Results for crystals that contain gallium: mean nearest-neighbour distances

Below you will find mean nearest-neighbour distances of 16 crystals that contain gallium. The numbers come from PET-MAD-S 1.6+D3(BJ) calculations run in UPET. The average atomic mass needs no calculation of this kind, since the formula fixes it.

```
crystal             mean nearest-neighbour distance (Å)  mean atomic mass (u)
GaInSb2 (Cc)                                     2.6884                 107.0
Ga4Te3Se (P-3m1)                                 2.5223                  92.6
GaIn3Se4 (Pm)                                    2.5704                  91.3
Ga4Te3S (P3m1)                                   2.5084                  86.7
Ga3In2As5 (R3m)                                  2.4767                  81.3
AlGaIn2Se6 (P-6m2)                               2.5709                  80.0
Ga3InAs4 (P-43m)                                 2.4772                  78.0
Al2GaInSe6 (Cm)                                  2.4221                  71.2
GaIn5P6 (P31m)                                   2.4640                  69.1
Al4GaInAs6 (C222)                                2.4612                  61.8
AlGaIn2S6 (P-6m2)                                2.4345                  51.9
GaS (P-6m2)                                      2.3274                  50.9
AlGa2InS6 (Cm)                                   2.2980                  47.4
Sr2GaSbO6 (Fm-3m)                                2.1240                  46.3
Be2GaN2Cl (P-6m2)                                1.8909                  25.2
GaAgH4O4 (P2/m)                                  1.2076                  24.6
```

- In most cases a higher mean atomic mass goes along with a larger mean nearest-neighbour distance.
- Ga4Te3Se and AlGaIn2Se6 are a case where it does not hold. Ga4Te3Se has 92.6 u for mean atomic mass and AlGaIn2Se6 has 80.0 u, yet the mean nearest-neighbour distance of Ga4Te3Se is smaller, at 2.5223 Å against 2.5709 Å.
- Of all the crystals listed, GaInSb2 has the largest mean nearest-neighbour distance (2.6884 Å) and GaAgH4O4 the smallest (1.2076 Å).

These results say nothing about whether each crystal can be made. A few of them exist only on paper.